We calculated the density, band gap and lattice parameter a of 8 crystals with the rock-salt structure that contain nitrogen with r2SCAN+rVV10 in VASP and give the results in the table. Mean atomic masses are given for comparison. They follow from the formula and are not an output of the calculations.

```
crystal  density (g/cm³)  band gap (eV)  mean atomic mass (u)  a (Å)
LuN                 12.0          0.573                  94.5   4.71
YN                   5.9          0.562                  51.5   4.89
ScN                  4.3          0.305                  29.5   4.50
LaN                  6.9          0.160                  76.5   5.29
MoN                  9.1          0.000                  55.0   4.32
TiN                  5.4          0.000                  30.9   4.23
VN                   6.2          0.000                  32.5   4.10
CrN                  6.0          0.000                  33.0   4.18
```

In most cases a crystal whose lattice parameter a is larger than another's also has a band gap that is larger. Compare LaN and LuN: the lattice parameter a is 5.29 Å for LaN and 4.71 Å for LuN, while the band gap is 0.160 eV and 0.573 eV. So here the larger lattice parameter a goes with the smaller band gap.